Crystals of three elements: estimated Vickers hardness, bulk modulus and formation energy

The following table gathers 7 crystals of three elements, together with their estimated Vickers hardness, bulk modulus and formation energy as calculated at the LDA level in GPAW.

| crystal | estimated Vickers hardness (GPa) | bulk modulus (GPa) | formation energy (eV/atom) |
|---|---|---|---|
| In4SbP3 (P-43m) | 5 | 62 | -0.16 |
| In4AsP3 (I-42m) | 5 | 69 | -0.22 |
| GaInAs2 (P3m1) | 5 | 66 | -0.23 |
| GaAlAs2 (R3m) | 6 | 76 | -0.39 |
| InB3P4 (I-42m) | 15 | 135 | -0.11 |
| SiSn3C4 (P-43m) | 16 | 164 | 0.56 |
| B2PN (P3m1) | 30 | 232 | -0.42 |

Crystals with a higher estimated Vickers hardness tend to have a higher bulk modulus as well. A mean estimated Vickers hardness of 5 GPa is found for the 3 crystals that contain arsenic, against 16 GPa for all the others.